Crystals of space group R-3m that contain caesium compared by density and volume per atom

The table lists the density and volume per atom of 14 crystals of space group R-3m that contain caesium, calculated with PBE in VASP. Unlike the other columns, the mean atomic mass comes from the formula alone, not from the calculations.

```
crystal   density (g/cm³)  mean atomic mass (u)  volume per atom (Å³)
CsB3H2                3.5                 27.89                 13.30
CsLi3P2               2.1                 35.95                 28.63
Cs3Ge2S3              3.4                 80.02                 39.36
CsSc                  3.6                 88.93                 40.51
CsAs3                 2.7                 89.42                 54.75
CsBr2                 3.2                 97.57                 51.23
Cs2Cl                 2.9                100.42                 57.04
CsGaAg2               5.4                104.59                 32.39
CsRb3Tb               1.8                109.65                100.20
CsLaGe                4.7                114.82                 40.16
CsSn2                 4.5                123.44                 45.78
Cs2In                 2.8                126.88                 76.34
Cs                    1.9                132.91                116.96
Cs4ErTe               3.2                137.75                 71.89
```

- The smallest volume per atom belongs to CsB3H2 (13.30 Å³), the largest volume per atom to Cs (116.96 Å³).
- Crystals with a higher mean atomic mass mostly have a larger volume per atom as well.
- CsLaGe runs against this tendency: its mean atomic mass is higher than that of CsAs3 (114.82 u against 89.42 u), yet its volume per atom is smaller (40.16 Å³ against 54.75 Å³).